The volume per atom, Young's modulus and bulk modulus given here for 16 crystals of four elements are calculated values, obtained with PET-MAD-S 1.6 in UPET 0.3.1. Calculations of this kind do not show whether all of these crystals can be made, and some of them exist only on paper.

| crystal | volume per atom (Å³) | Young's modulus (GPa) | bulk modulus (GPa) |
|---|---|---|---|
| InSbAsP (Pmm2) | 24.1 | 53.7 | 34.7 |
| Cd2BiAsS6 (P-31c) | 25.2 | 43.1 | 44.8 |
| LiMg2GaS4 (I-42m) | 21.5 | 55.1 | 50.9 |
| Zr2Hf2CuAu (C2/m) | 19.9 | 115.5 | 106.4 |
| Sc2AlIn3N6 (Fmmm) | 11.5 | 319.5 | 203.7 |
| K4GeCS6 (P-62m) | 28.1 | 20.5 | 22.1 |
| AlGa7Sb4As4 (Pm) | 25.8 | 87.0 | 57.1 |
| YSc2InN4 (P4mm) | 12.6 | 290.4 | 168.9 |
| Cu2HgSnSe4 (I-4) | 24.7 | 52.3 | 57.1 |
| Li4AgBr2Cl3 (Immm) | 19.5 | 38.0 | 33.8 |
| Na6WSnO8 (P2) | 12.1 | 112.8 | 71.1 |
| Al5Ga3Sb4As4 (Pm) | 26.0 | 83.5 | 58.0 |
| Zr2Pb2N3F3 (Pmmm) | 15.1 | 139.6 | 124.8 |
| Al2BAsP2 (P3m1) | 18.3 | 148.8 | 93.3 |
| TiTl2As2S6 (P-3) | 24.8 | 40.0 | 31.3 |
| Al3Ga2InP6 (P31m) | 21.2 | 113.1 | 78.0 |

The volume per atom ranges from 11.5 Å³ for Sc2AlIn3N6 to 28.1 Å³ for K4GeCS6. Crystals with a higher Young's modulus tend to have a smaller volume per atom. One departure is seen for AlGa7Sb4As4, whose Young's modulus of 87.0 GPa is higher than the 38.0 GPa of Li4AgBr2Cl3, while its volume per atom of 25.8 Å³ is larger than the 19.5 Å³ of Li4AgBr2Cl3. Averaged over the 3 crystals that contain nitrogen, the volume per atom is 13.1 Å³, compared with 22.4 Å³ for the rest of the table.